Below are the band gap and ionisation energy of 10 films with (010) faces. None of these numbers are measured. They come from HSE06 calculations done in VASP. All structures used here come from an earlier relaxation with PBE.

| crystal | crystal structure | film | band gap (eV) | ionisation energy (eV) |
|---|---|---|---|---|
| Mg2TeS(010) | Cm | 10.8 Å | 3.117 | 6.2 |
| Sc2Se3(010) | Pnma | 5.7 Å | 2.231 | 6.4 |
| ZnSiN2(010) | Pna2_1 | 9.5 Å | 3.787 | 6.9 |
| Ge2TeS(010) | Cm | 12.1 Å | 1.373 | 5.3 |
| TiO2(010) | Pnma | 7.5 Å | 4.769 | 8.8 |
| PbF2(010) | Pnma | 7.8 Å | 5.681 | 7.7 |
| In3SbP2(010) | Imm2 | 13.1 Å | 1.014 | 5.0 |
| HfTiO4(010) | P2/c | 11.2 Å | 4.848 | 8.7 |
| LaBO3(010) | P2_1/m | 5.1 Å | 5.246 | 7.6 |
| AlGa2Sb2As(010) | Imm2 | 8.6 Å | 1.395 | 5.1 |

Of all the entries, PbF2(010) comes out with the largest band gap (5.681 eV) and In3SbP2(010) with the smallest (1.014 eV). In most cases, a crystal whose band gap is larger also has an ionisation energy that is higher. PbF2(010) goes against this. Its band gap is larger than that of TiO2(010) (5.681 eV against 4.769 eV), yet its ionisation energy is lower (7.7 eV against 8.8 eV). The 3 crystals that contain oxygen have a mean band gap of 4.954 eV, while the rest average 2.657 eV.